This table covers 6 crystals of space group P4/nmm. Its columns give the bulk modulus and shortest interatomic distance. The numbers come from PBEsol calculations run in the unnamed plane-wave code. The column with the mean atomic mass needs no calculation. You can get it from the formula alone.

```
crystal  bulk modulus (GPa)  mean atomic mass (u)  shortest distance (Å)
ZrSnTe                   93                 112.5                  2.860
ZrSiS                   141                  50.5                  2.487
LaOF                    116                  58.0                  2.375
YOF                     135                  41.3                  2.224
ZrSiO                   186                  45.1                  2.184
ScOF                    159                  26.7                  2.077
```

The shortest interatomic distance is largest for ZrSnTe. Its value is 2.860 Å. The shortest interatomic distance is smallest for ScOF. Its value is 2.077 Å. There is a tendency in the table. Crystals with a higher mean atomic mass generally show a larger shortest interatomic distance. It holds for most crystals, but not necessarily for all. Take LaOF and ZrSiS as a counterexample. Their mean atomic mass values are 58.0 u and 50.5 u. Their shortest interatomic distance values are 2.375 Å and 2.487 Å. So LaOF has the higher mean atomic mass, but its shortest interatomic distance is smaller. The table contains 3 crystals that contain zirconium. For these, the mean shortest interatomic distance comes to 2.510 Å. For all others it comes to 2.225 Å.